Using VASP at the rev-vdW-DF2 level, we computed the maximum gap near the Fermi level and maximum shift of a host atom of 10 point defects in crystals that contain tungsten. The table collects these results.

```
crystal     crystal structure                                                defect  max. gap near the Fermi level (eV)  max. shift of a host atom (Å)
WO2                  P6_3/mmc                      W interstitial, cell of 25 atoms                                 0.2                          0.853
W2Mo2TeSe7                 Pm  Mo vacancy (next to 5 Se and 1 Te), cell of 23 atoms                                 0.4                          0.341
WTe2                 P6_3/mmc                          Te vacancy, cell of 23 atoms                                 0.2                          0.241
WMo3Te8                  Pmm2     Mo-on-Te antisite (site 3 of 4), cell of 24 atoms                                 0.3                          0.199
WMoTe2Se2                P3m1     W-on-Se antisite (next to 3 Mo), cell of 24 atoms                                 0.3                          0.164
WMoTeSe3                 P3m1                     Li interstitial, cell of 25 atoms                                 0.6                          0.105
WMo3Se8                 P-6m2            Se vacancy (site 1 of 4), cell of 35 atoms                                 0.7                          0.094
W3MoSe5S3                P3m1             S vacancy (site 2 of 3), cell of 35 atoms                                 0.3                          0.048
WTeSe                   P-6m2                   Se-on-Te antisite, cell of 24 atoms                                 0.7                          0.040
W2Se3S                   P3m1      S-on-Se antisite (site 2 of 3), cell of 24 atoms                                 0.9                          0.023
```

Among the crystals that contain selenium, 7 in number, the maximum gap near the Fermi level averages 0.6 eV. The other crystals average 0.2 eV. Compare the maximum gap near the Fermi level with the maximum shift of a host atom: where the first is larger, the second is usually smaller. Compare the Mo vacancy in W2Mo2TeSe7 with the Mo-on-Te antisite in WMo3Te8. Although the Mo vacancy in W2Mo2TeSe7 has the larger maximum gap near the Fermi level of the two (0.4 eV against 0.3 eV), its maximum shift of a host atom of 0.341 Å is larger than the 0.199 Å of the Mo-on-Te antisite in WMo3Te8.